### A look at electron affinity, ionisation energy and mean nearest-neighbour distance in films with (110) faces that contain nitrogen

For 10 films with (110) faces that contain nitrogen, we calculated the electron affinity, ionisation energy and mean nearest-neighbour distance. The calculations used PBE and were carried out in VASP.

| crystal | crystal structure | film | electron affinity (eV) | ionisation energy (eV) | mean nearest-neighbour distance (Å) |
|---|---|---|---|---|---|
| Al2B5N7(110) | – | 9 Å, Al at the surface | 2.62 | 2.79 | 1.60 |
| B3P2N(110) | – | 10 Å, N at the surface | 4.19 | 4.92 | 1.77 |
| AlN(110) | zinc blende | 4.7 Å | 3.57 | 5.16 | 1.83 |
| Ca3BN3(110) | P4/mmm | 7.6 Å | 2.05 | 2.92 | 1.89 |
| LaTaN2F2(110) | Cmc2_1 | 7.5 Å | 2.24 | 4.96 | 2.01 |
| ScAlN2(110) | P4/mmm | 8.7 Å | 2.26 | 3.66 | 2.08 |
| YSc2AlN4(110) | – | 10 Å, Al at the surface | 4.16 | 4.62 | 2.13 |
| ScN(110) | rock salt | 16.0 Å | 3.22 | 3.30 | 2.17 |
| Sc2InN3(110) | I4/mmm | 6.9 Å | 2.97 | 4.08 | 2.22 |
| YSc2InN4(110) | – | 10 Å, In at the surface | 3.80 | 4.18 | 2.25 |

The mean nearest-neighbour distance is largest for YSc2InN4(110) (2.25 Å) and smallest for Al2B5N7(110) (1.60 Å). Knowing the mean nearest-neighbour distance of a crystal here says little about its electron affinity.